### Point defects in crystals that contain aluminium: calculated outward shift of the neighbours and defect formation energy

Calculations with PET-OMAD-S, carried out in UPET, provide the outward shift of the neighbours and defect formation energy of the 15 point defects in crystals that contain aluminium listed below.

\begin{tabular}{lrrrr}
\hline
crystal & crystal structure & defect & mean outward shift of neighbours (Å) & defect formation energy (eV) \\
\hline
Ti2TaAl5 & P4/mmm & Al-on-Ta antisite, cell of 32 atoms & -0.03 & -0.23 \\
KLaAl8 & C2/m & Al vacancy (site 1 of 4), cell of 29 atoms & -0.61 & 0.69 \\
La2Al2GaAs & Imm2 & As-on-Ga antisite, cell of 30 atoms & 0.04 & -0.53 \\
ScHf3Al12 & P4mm & Al vacancy (site 1 of 8), cell of 31 atoms & -0.02 & 1.73 \\
Ti4Al5Ag & P4/mmm & Ti vacancy (site 2 of 2), cell of 39 atoms & -0.03 & 2.00 \\
Al5Cu & P-3m1 & Cu vacancy, cell of 47 atoms & -0.04 & 0.65 \\
Al3GaPN3 & P3m1 & P-on-Al antisite (next to 1 N), cell of 32 atoms & 0.77 & 0.78 \\
Al5Sb2As2P & Cm & As-on-Al antisite (next to 3 As and 1 Sb), cell of 30 atoms & 0.10 & 1.86 \\
ZnAl4Pd & R-3m & Pd-on-Zn antisite, cell of 24 atoms & -0.03 & -1.89 \\
ZnAl & R-3m & Al-on-Zn antisite, cell of 50 atoms & 0.01 & 0.00 \\
Nb3AlC2 & P6\_3/mmc & Nb vacancy (3-fold site), cell of 47 atoms & -0.01 & 3.82 \\
NaAlSi & P4/nmm & Al-on-Si antisite, cell of 24 atoms & -0.03 & 0.84 \\
AlGaRu2 & P4/mmm & Ru vacancy, cell of 31 atoms & 0.00 & 0.83 \\
Nb6AlIn & Pm-3 & Al vacancy, cell of 31 atoms & 0.00 & 3.67 \\
Al2In3Sb4As & Cm & Al-on-In antisite (site 3 of 3), cell of 30 atoms & -0.12 & -0.10 \\
\hline
\end{tabular}

The defect formation energy and the outward shift of the neighbours of these crystals do not appear to be related in any clear way. The 3 crystals that contain gallium have a mean outward shift of the neighbours of 0.27 Å, compared with −0.07 Å for the remaining crystals.

All defects considered are neutral. Their energies are given for atoms exchanged with the pure elements.